# Table of distance to the site's neighbours and density of states near the Fermi level for point defects in crystals that contain titanium

This table covers 11 point defects in crystals that contain titanium. Listed are distance to the site's neighbours and density of states near the Fermi level, calculated at the HSE06 level with the unnamed code.

| crystal | crystal structure | defect | mean distance to neighbours (Å) | DOS within 0.4 eV of the Fermi level (states/eV per atom) |
|---|---|---|---|---|
| Ti7TaC4 | R3m | Nb-doped, cell of 48 atoms | 2.14 | 0.4 |
| Ti8C5 | R-3m | 12.5% Zr | 2.26 | 0.3 |
| Ti2GaC | P6_3/mmc | 12.5% Si | 2.30 | 0.3 |
| TiN | rock salt | Pt-doped, cell of 54 atoms | 2.30 | 0.3 |
| Ti4Co7Ge6 | Im-3m | Al-doped, cell of 34 atoms | 2.39 | 0.5 |
| Ti2Pd | I4/mmm | 11.1% Pt | 2.73 | 0.5 |
| TiPt8 | I4/mmm | 12.5% Au | 2.81 | 0.6 |
| Ti | hcp | 2.08% Ga | 2.87 | 0.7 |
| Ti3In | P6_3/mmc | Zn-doped, cell of 24 atoms | 2.88 | 0.7 |
| TiAl | P4/mmm | Hf-doped, cell of 32 atoms | 2.88 | 0.6 |
| Ti2Sn | P6_3/mmc | Hf-doped, cell of 36 atoms | 3.05 | 0.4 |

Density of states near the Fermi level generally follows distance to the site's neighbours: crystals whose distance to the site's neighbours is larger mostly have a higher density of states near the Fermi level. Compare Hf-doped Ti2Sn and TiPt8 with 12.5% Au: Hf-doped Ti2Sn has the larger distance to the site's neighbours (3.05 Å, 2.81 Å), yet its density of states near the Fermi level of 0.4 states/eV per atom is lower than that of TiPt8 with 12.5% Au, 0.6 states/eV per atom. The same deviation appears for Ti2GaC with 12.5% Si and Nb-doped Ti7TaC4. With 2.30 Å against 2.14 Å, the distance to the site's neighbours of Ti2GaC with 12.5% Si is larger. Its density of states near the Fermi level, 0.3 states/eV per atom, is nevertheless lower than that of Nb-doped Ti7TaC4, 0.4 states/eV per atom.